### Crystals of space group Pmm2 that contain nitrogen and their calculated mean nearest-neighbour distance and density of states near the Fermi level

The entries in the table are the mean nearest-neighbour distance and density of states near the Fermi level of 6 crystals of space group Pmm2 that contain nitrogen, computed with LDA in GPAW. Calculations of this kind cannot tell us whether all of these crystals can actually be made, and some of them exist only on paper.

```
crystal  mean nearest-neighbour distance (Å)  DOS within 0.2 eV of the Fermi level (states/eV per atom)
TiTaCN                                 2.173                                                      0.789
TaMoCN                                 2.180                                                      0.115
TaWCN                                  2.184                                                      0.090
TaNbN2                                 2.191                                                      0.077
TaNbCN                                 2.203                                                      0.501
In4As3N                                2.375                                                      0.048
```

Of the crystals listed, In4As3N has the largest mean nearest-neighbour distance, 2.375 Å, and TiTaCN the smallest, 2.173 Å. If the crystals are compared in pairs, the one with the higher density of states near the Fermi level mostly has the smaller mean nearest-neighbour distance. TaNbCN and TaWCN go against this trend. TaNbCN has the higher density of states near the Fermi level of the two (0.501 states/eV per atom against 0.090 states/eV per atom), yet its mean nearest-neighbour distance, 2.203 Å, is larger than that of TaWCN, 2.184 Å.